# Table of formation energy, mean nearest-neighbour distance and density for crystals that contain silver

Calculations with PBEsol in VASP 6.6.1 give the formation energy, mean nearest-neighbour distance and density of 10 crystals that contain silver. The table collects the results. Unlike the other columns, the mean atomic mass requires no calculation. The formula determines it.

| crystal | structure | formation energy (eV/atom) | mean nearest-neighbour distance (Å) | density (g/cm³) | mean atomic mass (u) |
|---|---|---|---|---|---|
| MgAg2SiS4 | P1 | −0.6469 | 2.26 | 3.9 | 50 |
| KAg2BN2 | I4/mmm | 0.0761 | 1.96 | 5.6 | 49 |
| AlAgO2 | P6_3/mmc | −2.0621 | 1.96 | 6.3 | 42 |
| Li4Ag2BiSb | P-4m2 | −0.4233 | 2.85 | 6.5 | 72 |
| Y2CoAgBi2 | R3m | −0.5262 | 2.74 | 9.0 | 127 |
| Ag5Au3Sn8 | Pm | −0.0957 | 2.80 | 9.6 | 130 |
| ZrAg5 | F-43m | 0.0551 | 2.82 | 9.8 | 105 |
| Cu2AgAuSn2 | P4/mmm | −0.0555 | 2.68 | 10.4 | 112 |
| Cu2AgIr | I-4m2 | 0.3198 | 2.63 | 13.2 | 107 |
| Ta4Ag | I4/mmm | 0.1803 | 2.83 | 15.8 | 166 |

A trend is visible. Crystals with a higher formation energy mostly show a higher density. Compare KAg2BN2 and Y2CoAgBi2. The formation energy of KAg2BN2 is higher, at 0.0761 eV/atom against −0.5262 eV/atom. Yet its density is lower: 5.6 g/cm³ against 9.0 g/cm³. Among these crystals, the formation energy of Cu2AgIr is highest, namely 0.3198 eV/atom. That of AlAgO2 is lowest, namely −2.0621 eV/atom.

The results say nothing about whether every crystal here can be made. Several may exist only on paper.